For 9 crystals that contain vanadium we collect here the mean nearest-neighbour distances, obtained from calculations with optB86b-vdW in VASP. Only the mean atomic mass is not a calculated quantity here. It is determined by the chemical formula.

\begin{tabular}{lrr}
\hline
crystal & mean nearest-neighbour distance (Å) & mean atomic mass (u) \\
\hline
Ta2VN3 (Amm2) & 2.167 & 75.81 \\
Ta2VN3 (R32) & 2.168 & 75.81 \\
VCrNi8 (P4/m) & 2.462 & 57.25 \\
VNi4Mo (Pmmm) & 2.501 & 63.61 \\
VNi2 (Immm) & 2.503 & 56.11 \\
V5Ir (Cmmm) & 2.540 & 74.49 \\
TiVCu2 (Pmm2) & 2.569 & 56.48 \\
Ta2VSi6 (Fmmm) & 2.622 & 64.59 \\
VPt (P4/mmm) & 2.688 & 123.01 \\
\hline
\end{tabular}

The mean nearest-neighbour distance spans a range from 2.167 Å for Ta2VN3 (Amm2) to 2.688 Å for VPt. In this table, the mean atomic mass and the mean nearest-neighbour distance show no clear relation to each other.